**Calculated values of densities of states near the Fermi level for a set of crystals that contain tungsten**

This table collects 14 crystals that contain tungsten. Their densities of states near the Fermi level were calculated with FLEUR at the PBEsol level. Structure relaxation was done in an earlier step, using PBE. Keep in mind that the mean atomic mass comes from the chemical formula, not from the calculations.

```
crystal      structure  mean atomic mass (u)  DOS within 0.2 eV of the Fermi level (states/eV per atom)
Al5CuW2         P4/mmm                    71                                                        0.1
WMo4            I4/mmm                   114                                                        0.9
TiNi3Ru3W         Pmm2                    89                                                        1.0
NiW3        Cu3Au type                   153                                                        0.8
HfWN2            P-3m1                    98                                                        0.2
TiVW2             P2/m                   117                                                        1.2
Al3Co2CuW2        Pmmm                    79                                                        0.8
Ta3Ru5W2          P2/m                   142                                                        0.6
TaW               Imma                   182                                                        0.7
Hf2TiWN4          P2/m                    81                                                        0.3
HfWO4             Cmmm                    71                                                        0.7
Co3Pt2W5        P4/mmm                   149                                                        0.7
WMoN2             P3m1                    77                                                        0.7
CrWSb2           P-6m2                   120                                                        0.7
```

If you compare density of states near the Fermi level with mean atomic mass row by row, no consistent trend shows up. The density of states near the Fermi level spans from 0.1 states/eV per atom for Al5CuW2 up to 1.2 states/eV per atom for TiVW2. Grouping the rows helps here: the crystals that contain nitrogen, 3 in all, have a mean density of states near the Fermi level of 0.4 states/eV per atom, and the others have a mean of 0.7 states/eV per atom.

Calculations of this kind do not show whether all of these crystals can actually be made, and some of them exist only on paper.